**Fermi velocity and mean nearest-neighbour distance of crystals of space group Cmmm**

The numbers below are calculated, not measured. They give Fermi velocity and mean nearest-neighbour distance for 10 crystals of space group Cmmm, from SCAN runs in VASP 6.6.1. I didn't calculate the mean atomic mass. It's taken from the formula of each crystal.

| crystal | mean Fermi velocity (×10⁵ m/s) | mean atomic mass (u) | mean nearest-neighbour distance (Å) |
|---|---|---|---|
| TiSi | 4.4 | 37.98 | 2.61 |
| FeCo | 5.7 | 57.39 | 2.44 |
| FeCo3 | 4.4 | 58.16 | 2.48 |
| NbAg | 5.8 | 100.39 | 2.72 |
| AgMo | 5.9 | 101.91 | 2.64 |
| TiW | 4.3 | 115.85 | 2.72 |
| VW | 5.1 | 117.39 | 2.62 |
| NbW | 7.7 | 138.37 | 2.77 |
| WMo | 8.6 | 139.90 | 2.73 |
| TaW | 7.1 | 182.39 | 2.75 |

Crystals with a higher Fermi velocity mostly have a larger mean nearest-neighbour distance as well. It's a tendency, not a rule. FeCo and TiW go against this. FeCo has the higher Fermi velocity of the two (5.7 ×10⁵ m/s against 4.3 ×10⁵ m/s), but its mean nearest-neighbour distance is smaller: 2.44 Å against 2.72 Å. For Fermi velocity, WMo is at the top with 8.6 ×10⁵ m/s. TiW is at the bottom with 4.3 ×10⁵ m/s. I split the table. The 5 crystals that contain tungsten average 6.6 ×10⁵ m/s in Fermi velocity. The remaining ones average 5.2 ×10⁵ m/s. Look at VW 5.1 ×10⁵ m/s, NbW 7.7 ×10⁵ m/s, TaW 7.1 ×10⁵ m/s. One element goes down its group, but the Fermi velocity doesn't move in one direction.